### Crystals that contain sodium and their density, mean nearest-neighbour distance and formation energy

For 14 crystals that contain sodium, the density, mean nearest-neighbour distance and formation energy were calculated with PET-OMat-S. The program used was UPET. The table below shows the results. The column with the mean atomic mass was not calculated. It is obtained from the formula of each crystal.

<table>
<tr><th>crystal</th><th>structure</th><th>density (g/cm³)</th><th>mean nearest-neighbour distance (Å)</th><th>formation energy (eV/atom)</th><th>mean atomic mass (u)</th></tr>
<tr><td>Na2Be3S4</td><td>P-6m2</td><td>1.819</td><td>2.223</td><td>-0.9608</td><td>22.4</td></tr>
<tr><td>Na2AgN</td><td>P4/mmm</td><td>2.897</td><td>2.237</td><td>0.1757</td><td>42.0</td></tr>
<tr><td>NaTiNCl</td><td>R3m</td><td>3.275</td><td>2.347</td><td>-1.2385</td><td>30.1</td></tr>
<tr><td>NaLi5S3</td><td>Imm2</td><td>1.675</td><td>2.453</td><td>-1.2796</td><td>17.1</td></tr>
<tr><td>Na2CuP</td><td>Cmcm</td><td>2.944</td><td>2.597</td><td>-0.3890</td><td>35.1</td></tr>
<tr><td>Na4Ca2CS2</td><td>P4/mmm</td><td>1.985</td><td>2.609</td><td>-0.2564</td><td>27.6</td></tr>
<tr><td>NaFe4Sb12</td><td>Im-3</td><td>7.265</td><td>2.613</td><td>-0.0798</td><td>100.4</td></tr>
<tr><td>NaSc3HgSbAs3</td><td>R3m</td><td>4.473</td><td>2.731</td><td>-0.4637</td><td>78.3</td></tr>
<tr><td>Na6ICl5</td><td>Cmmm</td><td>2.412</td><td>2.842</td><td>-1.8266</td><td>36.8</td></tr>
<tr><td>NaAgBrCl</td><td>R3m</td><td>4.181</td><td>2.851</td><td>-1.1514</td><td>61.6</td></tr>
<tr><td>NaAs</td><td>P4/mmm</td><td>3.956</td><td>2.998</td><td>-0.2364</td><td>49.0</td></tr>
<tr><td>NaLi2LaBi2</td><td>P-3m1</td><td>6.251</td><td>3.002</td><td>-0.6863</td><td>99.0</td></tr>
<tr><td>RbK3Na4S4</td><td>P-43m</td><td>1.925</td><td>3.076</td><td>-0.9981</td><td>35.2</td></tr>
<tr><td>Na2In3Pb3</td><td>Pmmm</td><td>7.417</td><td>3.392</td><td>-0.1126</td><td>126.5</td></tr>
</table>

Among these crystals, the mean nearest-neighbour distance ranges from 2.223 Å for Na2Be3S4 to 3.392 Å for Na2In3Pb3. As a rule of thumb for this table, the larger the mean nearest-neighbour distance, the higher the mean atomic mass. Not every pair of crystals follows it. Compare RbK3Na4S4 and NaFe4Sb12. RbK3Na4S4 has the larger mean nearest-neighbour distance, 3.076 Å against 2.613 Å. Its mean atomic mass, however, is lower: 35.2 u against 100.4 u. The mean nearest-neighbour distance of NaAs is 2.998 Å and that of NaLi2LaBi2 is 3.002 Å, almost the same. Their mean atomic masses, 49.0 u and 99.0 u, differ clearly.